# Table of volume per atom and density for crystals of space group R3m that contain tellurium

This table covers 8 crystals of space group R3m that contain tellurium. Its columns give the volume per atom and density. The numbers come from PBE calculations run in VASP 6.6.1. The mean atomic mass is not a calculated result. It follows directly from the chemical formula.

| crystal | mean atomic mass (u) | volume per atom (Å³) | density (g/cm³) |
|---|---|---|---|
| Mg2TeS | 52 | 28.3 | 3.06 |
| Na3TlTe2 | 88 | 34.9 | 4.19 |
| Be4TeSe3 | 50 | 18.8 | 4.43 |
| Be2Te | 49 | 16.8 | 4.81 |
| ScInTeSe | 92 | 28.6 | 5.32 |
| GeSb2Te4 | 118 | 32.3 | 6.07 |
| PbTe | 167 | 35.4 | 7.85 |
| Bi2Te2O | 138 | 27.6 | 8.29 |

Which crystal has the largest volume per atom? The answer is PbTe, with 35.4 Å³. The smallest volume per atom is found for Be2Te, with 16.8 Å³. There is a tendency in the table. Crystals with a larger volume per atom generally show a higher mean atomic mass. It holds for most crystals, but not necessarily for all. Not every crystal follows this trend. Compare Na3TlTe2 with Bi2Te2O. Na3TlTe2 has the larger volume per atom of the two, 34.9 Å³ against 27.6 Å³. Yet its mean atomic mass is lower, 88 u against 138 u. Na3TlTe2 and PbTe make an instructive pair. The volume per atom is 34.9 Å³ for Na3TlTe2 and 35.4 Å³ for PbTe. The mean atomic mass, however, is 88 u for Na3TlTe2 and 167 u for PbTe.